Computed mean nearest-neighbour distance and band gap for crystals of space group Fm-3m

Using SIESTA with AM05, the mean nearest-neighbour distance and band gap were computed for 10 crystals of space group Fm-3m. The table below summarises the results. Not all of these crystals were necessarily accessible in practice. The calculations did not address this, and some structures were purely hypothetical.

| crystal | mean nearest-neighbour distance (Å) | band gap (eV) |
|---|---|---|
| Ca2TiSnO6 | 2.11 | 3.2 |
| Sr2TiSnO6 | 2.13 | 3.1 |
| BaSrTi2O6 | 2.14 | 1.8 |
| Ba2TiSnO6 | 2.17 | 2.6 |
| Ba2ZrHfO6 | 2.26 | 3.2 |
| AlCu3 | 2.50 | 0.0 |
| Rb2SnCl6 | 2.73 | 2.3 |
| AuW3 | 2.75 | 0.0 |
| Li3Ag | 2.77 | 0.0 |
| Ba6GeSnO2 | 2.92 | 0.0 |

Of the crystals in the table, Ba6GeSnO2 had the largest mean nearest-neighbour distance, at 2.92 Å, and Ca2TiSnO6 the smallest, at 2.11 Å. A smaller band gap was usually found in the crystals whose mean nearest-neighbour distance was larger.

This tendency did not hold for Ba2ZrHfO6 and BaSrTi2O6. Although Ba2ZrHfO6 had the larger mean nearest-neighbour distance (2.26 Å against 2.14 Å), its band gap of 3.2 eV was larger than the 1.8 eV of BaSrTi2O6. Although their mean nearest-neighbour distance was almost identical, 2.13 Å for Sr2TiSnO6 and 2.14 Å for BaSrTi2O6, the two differed clearly in band gap, with 3.1 eV against 1.8 eV. Each step down the group in the series Ca2TiSnO6 2.11 Å, Sr2TiSnO6 2.13 Å, Ba2TiSnO6 2.17 Å brought an increase in the mean nearest-neighbour distance.